## Calculated maximum shift of a host atom and defect formation energy of carbon interstitials

The maximum shift of a host atom and defect formation energy of 14 carbon interstitials were calculated with MACE-MPA-0, using MACE, and are collected in the table.

| crystal | crystal structure | defect | max. shift of a host atom (Å) | defect formation energy (eV) |
|---|---|---|---|---|
| MnNi3 | Cu3Au type | C interstitial, cell of 33 atoms | 0.1 | 0.06 |
| AuPd | R-3m | C interstitial, +0.75% biaxial strain in the (0001) plane, cell of 33 atoms | 0.1 | 2.02 |
| Ag | fcc | C interstitial, cell of 28 atoms | 0.1 | 4.00 |
| Cu | fcc | C interstitial, cell of 28 atoms | 0.1 | 2.71 |
| Al4CuRu | P4/mmm | C interstitial, cell of 25 atoms | 0.2 | 1.43 |
| TaSi2 | P6_422 | C interstitial, cell of 28 atoms | 0.3 | 3.45 |
| LaZnPd2 | P6_3/mmc | C interstitial, cell of 33 atoms | 0.4 | 2.08 |
| Ta | bcc | C interstitial, cell of 33 atoms | 0.4 | -1.18 |
| Y2BiO2 | I4/mmm | C interstitial, −0.75% biaxial strain in the (001) plane, cell of 26 atoms | 0.4 | 2.86 |
| Si | R-3 | C interstitial, cell of 33 atoms | 0.4 | 1.88 |
| Be4GaRe | F-43m | C interstitial, cell of 25 atoms | 0.4 | 1.56 |
| Ti3Co3SiGe2 | P-6 | C interstitial, cell of 28 atoms | 0.5 | 0.80 |
| VFe2N3 | P3m1 | C interstitial, cell of 25 atoms | 0.7 | 1.78 |
| SiO2 | P4_2/mnm | C interstitial, cell of 25 atoms | 0.9 | 9.81 |

In this table the defect formation energy and the maximum shift of a host atom show no clear relation. The mean defect formation energy is 3.99 eV over the 4 crystals that contain silicon and 1.73 eV over the remainder.